The table lists maximum atomic spin moment and density of states near the Fermi level for 8 crystals of space group Pnnm, calculated with PBE in CP2K. The column of mean atomic mass needs no calculation, since the formula fixes it.

| crystal | max. spin moment of an atom (μB) | DOS within 0.2 eV of the Fermi level (states/eV per atom) | mean atomic mass (u) |
|---|---|---|---|
| VS2 | 0.533 | 0.796 | 38 |
| MnS2 | 1.554 | 0.285 | 40 |
| VSe2 | 1.657 | 0.393 | 70 |
| CrGeTe2 | 4.331 | 0.259 | 95 |
| CrSb2 | 3.542 | 0.342 | 99 |
| FeSb2 | 1.267 | 0.703 | 100 |
| CoTe2 | 0.825 | 0.536 | 105 |
| Ag3Ir | 0.510 | 0.552 | 129 |

- Of all entries, CrGeTe2 has the largest maximum atomic spin moment, at 4.331 μB, and Ag3Ir the smallest, at 0.510 μB.
- Crystals whose density of states near the Fermi level is higher tend to have a smaller maximum atomic spin moment.
- One case against the tendency is VS2 versus Ag3Ir: density of states near the Fermi level 0.796 states/eV per atom against 0.552 states/eV per atom, but maximum atomic spin moment 0.533 μB against 0.510 μB, so the maximum atomic spin moment of VS2 is larger.